This entry recorded the volume per atom, Poisson's ratio and transverse speed of sound of 8 crystals that contain iridium. All values were calculated at the PET-OMat-S level with UPET 0.3.1.

```
crystal     structure  volume per atom (Å³)  Poisson's ratio  transverse speed of sound (km/s)
IrSb3            Im-3                25.920            0.266                             2.470
HfIrSi          P-62m                15.840            0.289                             2.716
PdIr           P4/mmm                14.776            0.297                             2.640
CuAgIrRu         P4mm                14.561            0.290                             2.518
NiIr3          P4/mmm                13.629            0.259                             2.952
Al4NiIr2Ru       Pmmm                13.250            0.259                             3.355
Li2IrO3          C2/m                13.228            0.307                             1.934
Co7Ir           P-6m2                11.509            0.266                             3.053
```

Crystals with a higher Poisson's ratio tended to have a lower transverse speed of sound. The tendency did not hold for PdIr and IrSb3. With a higher Poisson's ratio (0.297 against 0.266), PdIr nevertheless had the higher transverse speed of sound of the two (2.640 km/s against 2.470 km/s).